### Calculated distance to the site's neighbours and maximum gap near the Fermi level for point defects in crystals that contain oxygen

I ran PBE+D3 calculations in SIESTA on 12 point defects in crystals that contain oxygen to get their distance to the site's neighbours and maximum gap near the Fermi level. The table gives the results.

| crystal | crystal structure | defect | mean distance to neighbours (Å) | max. gap near the Fermi level (eV) |
|---|---|---|---|---|
| MgZn4O5 | I-4m2 | 10% Cl | 2.425 | 1.23 |
| MgZnO2 | Cm | 11.1% La, −2% biaxial strain in the (10-10) plane | 2.266 | 1.61 |
| SnSiO4 | Cmmm | Bi-doped, cell of 24 atoms | 2.197 | 0.80 |
| NaLiAl2O4 | Pc | Zn-doped, cell of 32 atoms | 2.179 | 3.20 |
| Mg2Zn3O5 | R3m | 6.67% N | 1.968 | 1.01 |
| GeSnO4 | Cmmm | Al-doped, cell of 24 atoms | 1.951 | 0.68 |
| MgZn3O4 | I-42m | Ga-doped, cell of 32 atoms | 1.927 | 1.25 |
| Zn2CdO3 | P3m1 | Ga-doped, cell of 36 atoms | 1.892 | 0.21 |
| ZnO | wurtzite | 12.5% Al | 1.832 | 0.97 |
| SrCu2O2 | I4_1/amd | 12.5% N | 1.828 | 1.53 |
| GeO2 | P3_221 | 11.1% Al | 1.779 | 2.83 |
| SiO2 | P6_322 | Ge-doped, cell of 36 atoms | 1.762 | 4.84 |

In this set the maximum gap near the Fermi level is smallest for Ga-doped Zn2CdO3 (0.21 eV) and largest for Ge-doped SiO2 (4.84 eV). There is no clear tendency linking the distance to the site's neighbours to the maximum gap near the Fermi level among these crystals. I get a mean maximum gap near the Fermi level of 1.05 eV for the 6 crystals that contain zinc and 2.31 eV for the remaining ones.